Here we list band gap and lattice parameter a for 7 crystals of space group I4_1/a that contain oxygen. The calculations used LDA and were run in SIESTA 5.4.2.

| crystal | band gap (eV) | a (Å) |
|---|---|---|
| SrWO4 | 4.250 | 5.35 |
| Cu2PtO4 | 0.000 | 5.28 |
| AgTcO4 | 1.010 | 5.15 |
| MoPbO4 | 2.268 | 5.39 |
| TiNbO4 | 0.000 | 4.87 |
| Cu2PdO4 | 0.000 | 5.26 |
| SrMoO4 | 3.502 | 5.33 |

- The largest lattice parameter a belongs to MoPbO4 (5.39 Å). The smallest lattice parameter a belongs to TiNbO4 (4.87 Å).
- The table shows a trend. Where the band gap is larger, the lattice parameter a is mostly larger.
- One exception is AgTcO4. It has a larger band gap than Cu2PtO4 (1.010 eV against 0.000 eV), but its lattice parameter a is smaller (5.15 Å against 5.28 Å).